For 9 crystals that contain carbon, the densities of states near the Fermi level were calculated with PW91, using ABINIT, and are listed below. Before these calculations, all structures had been relaxed with PBE. The mean atomic mass requires no calculation. It is fixed by the formula.

| crystal | structure | DOS within 0.2 eV of the Fermi level (states/eV per atom) | mean atomic mass (u) |
|---|---|---|---|
| SrAu4TeC | R3m | 0.6 | 145.02 |
| SrAg4TeC | R3m | 0.3 | 94.10 |
| TiW4CN4 | P3m1 | 0.5 | 85.13 |
| TiWCN | R3m | 0.3 | 64.43 |
| MoC | WC type | 0.2 | 53.98 |
| TiMoCN | R3m | 0.4 | 42.46 |
| Si6SnC | R3m | 0.1 | 37.40 |
| VAlC2 | P3m1 | 0.2 | 25.49 |
| SiC | NiAs type | 0.1 | 20.05 |

The mean atomic mass and the density of states near the Fermi level tend to rise together: where the mean atomic mass is higher, the density of states near the Fermi level is mostly higher as well. SrAg4TeC and TiMoCN depart from this tendency. The mean atomic mass of SrAg4TeC is higher (94.10 u against 42.46 u), but its density of states near the Fermi level is lower (0.3 states/eV per atom against 0.4 states/eV per atom). The 3 crystals that contain titanium have a mean density of states near the Fermi level of 0.4 states/eV per atom, the others a mean of 0.2 states/eV per atom.